# Maximum zone-centre phonon frequency without LO shift and elastic constant C33 for crystals of space group P-6m2

Calculated maximum zone-centre phonon frequency without LO shift and elastic constant C33 of 10 crystals of space group P-6m2 are given below. Method: PET-OMAD-S. Program: UPET 0.3.1.

\begin{tabular}{lrr}
\hline
crystal & max. phonon at Γ, no LO shift (cm⁻¹) & C33 (GPa) \\
\hline
CuSn4As3 & 230 & 93 \\
RbBa2PCl2 & 276 & 53 \\
Al5Hg & 300 & 95 \\
Y2AlP3 & 344 & 183 \\
TaW2N3 & 502 & 604 \\
HfGeN2 & 563 & 336 \\
AlGaPN & 578 & 189 \\
Zr3HfN4 & 633 & 453 \\
V3MoN4 & 675 & 803 \\
InBN2 & 826 & 192 \\
\hline
\end{tabular}

As a tendency, elastic constant C33 is higher in crystals whose maximum zone-centre phonon frequency without LO shift is higher. Against the tendency: maximum zone-centre phonon frequency without LO shift 826 cm⁻¹ for InBN2 and 502 cm⁻¹ for TaW2N3, elastic constant C33 192 GPa and 604 GPa. The elastic constant C33 of InBN2 is thus lower despite its higher maximum zone-centre phonon frequency without LO shift. Of the crystals listed, InBN2 has the highest maximum zone-centre phonon frequency without LO shift and CuSn4As3 the lowest.